Effective hole mass and band gap computed for a set of crystals of four elements

The table lists effective hole mass and band gap for 6 crystals of four elements, calculated with PBEsol in GPAW 26.7.0. All crystals were first relaxed with PBE+D3(BJ), and the calculations were then performed on the relaxed structures. The mean atomic mass is not a result of the calculations, but follows directly from the chemical formula.

```
crystal,structure,hole mass (mₑ),mean atomic mass (u),band gap (eV)
AlGaSeS,P3m1,0.39,51.9,1.1
WMo3SeS7,P3m1,0.94,64.6,0.5
Ga3InSe3S,P3m1,0.21,74.1,0.6
WMoSe2S2,Cm,0.78,83.6,0.8
Mo2TeSe2S,P3m1,1.01,84.9,0.3
WMoTe2Se2,P-6m2,0.58,115.5,0.6
```

In most pairs of crystals, the one with the larger effective hole mass has the smaller band gap. The comparison of WMoSe2S2 with Ga3InSe3S runs against the tendency: the effective hole mass of WMoSe2S2 is larger (0.78 mₑ against 0.21 mₑ), whereas its band gap is larger (0.8 eV against 0.6 eV). The effective hole mass ranges from 0.21 mₑ for Ga3InSe3S to 1.01 mₑ for Mo2TeSe2S.